Crystals of space group I4mm: volume per atom, density and lattice parameter c

Below are the volume per atom, density and lattice parameter c of 7 crystals of space group I4mm. Each value comes from a CHGNet 0.3.0+D3(BJ) calculation carried out in the chgnet package.

| crystal | volume per atom (Å³) | density (g/cm³) | c (Å) |
|---|---|---|---|
| ScAlGaN3 | 9.7 | 5.2 | 12.500 |
| KNaMnF4 | 15.9 | 2.9 | 12.613 |
| ZrHf3Si4S4 | 16.4 | 7.3 | 15.977 |
| RbKMnF4 | 17.4 | 3.5 | 13.620 |
| KMnTlF4 | 17.2 | 5.2 | 13.508 |
| YScAlN3 | 11.7 | 4.8 | 13.345 |
| CsKMnF4 | 18.4 | 3.9 | 14.092 |

The lattice parameter c and the volume per atom largely go together: a larger lattice parameter c usually comes with a larger volume per atom. One exception is ZrHf3Si4S4, which has a larger lattice parameter c than RbKMnF4 (15.977 Å against 13.620 Å) but a smaller volume per atom (16.4 Å³ against 17.4 Å³). A mean volume per atom of 17.2 Å³ belongs to the 4 crystals that contain potassium, and one of 12.6 Å³ to all the others.

Calculations like these cannot confirm that every one of these crystals is obtainable, and a number of them exist only on paper.